**Crystals of space group Cm that contain sulfur and their calculated mean nearest-neighbour distance, transverse speed of sound and bulk modulus**

What follows is a table of 10 crystals of space group Cm that contain sulfur together with their mean nearest-neighbour distance, transverse speed of sound and bulk modulus, each value calculated with PET-OMAD-S in UPET.

```
crystal,mean nearest-neighbour distance (Å),transverse speed of sound (km/s),bulk modulus (GPa)
Zn5SeS4,2.3295,2.677,72.83
GaInS3,2.3957,2.331,57.89
Zn5CdTeSe3S2,2.4082,2.223,60.70
Mg2Zn4Te3S3,2.4361,2.153,52.66
Zn2Cd3Se2S3,2.4270,2.035,60.67
Mg4Te2SeS,2.5643,1.929,40.69
ZnCd4Se4S,2.5234,1.783,54.47
Mg2CdHg3S6,2.4841,1.702,57.55
Cd4TeSe2S,2.6014,1.630,49.74
Cd8Te6SeS,2.6896,1.532,42.94
```

As a broad tendency, the crystals with a higher transverse speed of sound are the ones with a smaller mean nearest-neighbour distance, though not in every case. One exception is Mg4Te2SeS compared with Mg2CdHg3S6. Although the transverse speed of sound of Mg4Te2SeS is higher, at 1.929 km/s against 1.702 km/s, its mean nearest-neighbour distance of 2.5643 Å is larger than the 2.4841 Å of Mg2CdHg3S6. Looking at the mean nearest-neighbour distance column, Cd8Te6SeS stands at the top with 2.6896 Å, whereas Zn5SeS4, at 2.3295 Å, has the smallest mean nearest-neighbour distance of the table.

Whether every crystal listed here can actually be made is not something these calculations reveal, and some are known only as hypothetical structures.